## A table of ionisation energy, surface energy and mean nearest-neighbour distance for films with (101) faces that contain oxygen

Here are the ionisation energy, surface energy and mean nearest-neighbour distance I calculated for 9 films with (101) faces that contain oxygen, using PBEsol as implemented in VASP 6.6.1.

```
crystal        crystal structure    film  ionisation energy (eV)  surface energy (J/m²)  mean nearest-neighbour distance (Å)
Cu2SiO4(101)               I-42m   3.9 Å                    7.18                   0.56                                1.691
GeO2(101)                 rutile   9.7 Å                    7.37                   1.63                                1.815
ZrGeO4(101)               I4_1/a   8.8 Å                    6.17                   1.63                                1.824
TiO2(101)               I4_1/amd  14.0 Å                    7.46                   0.59                                1.873
Li4WO4(101)                 I4/m   8.7 Å                    2.18                   0.42                                1.878
Ba3In2O6(101)             I4/mmm   8.2 Å                    4.63                   0.69                                2.234
Gd2SeO2(101)              I4/mmm   7.3 Å                    4.34                   0.84                                2.319
Nd2TeO2(101)              I4/mmm   3.8 Å                    3.03                   0.70                                2.359
LaBiSe2O(101)             P4/nmm   7.9 Å                    4.24                   0.64                                2.518
```

TiO2(101) comes out with the highest ionisation energy in the table (7.46 eV), and Li4WO4(101) with the lowest ionisation energy (2.18 eV). The ionisation energy and the mean nearest-neighbour distance broadly run against each other here, so that a higher ionisation energy usually comes with a smaller mean nearest-neighbour distance. Not every pair fits, though. TiO2(101) has an ionisation energy of 7.46 eV and Cu2SiO4(101) one of 7.18 eV, so TiO2(101) is the one with the higher ionisation energy, and still its mean nearest-neighbour distance of 1.873 Å is larger than the 1.691 Å of Cu2SiO4(101).